Crystals of two elements: Poisson's ratio, density, elastic constant C33 and elastic constant C44

This table holds the Poisson's ratio, density, elastic constant C33 and elastic constant C44 of 8 crystals of two elements. The numbers come from revPBE+D3(BJ) calculations run in CP2K.

```
crystal          Poisson's ratio  density (g/cm³)  C33 (GPa)  C44 (GPa)
InTe (P6_3/mmc)             0.27              5.8      48.11       10.9
InSe (P6_3/mmc)             0.28              5.5      42.17       11.2
ZnO (wurtzite)              0.37              5.5     200.68       32.1
Bi2Se3 (R-3m)               0.24              7.9      62.22       40.9
Bi2Te3 (R-3m)               0.23              8.1      54.12       41.2
InN (wurtzite)              0.33              6.7     211.30       43.5
GaN (wurtzite)              0.26              6.0     372.60       88.8
LuB2 (P6/mmm)               0.12             10.1     373.17      198.9
```

The mean density is 6.0 g/cm³ for the 3 crystals that contain indium. It is 7.5 g/cm³ for the remaining crystals. Crystals with a higher density tend to have a lower Poisson's ratio. Compare InN (density 6.7 g/cm³, Poisson's ratio 0.33) with InTe (density 5.8 g/cm³, Poisson's ratio 0.27). InN has the higher density, yet the higher Poisson's ratio.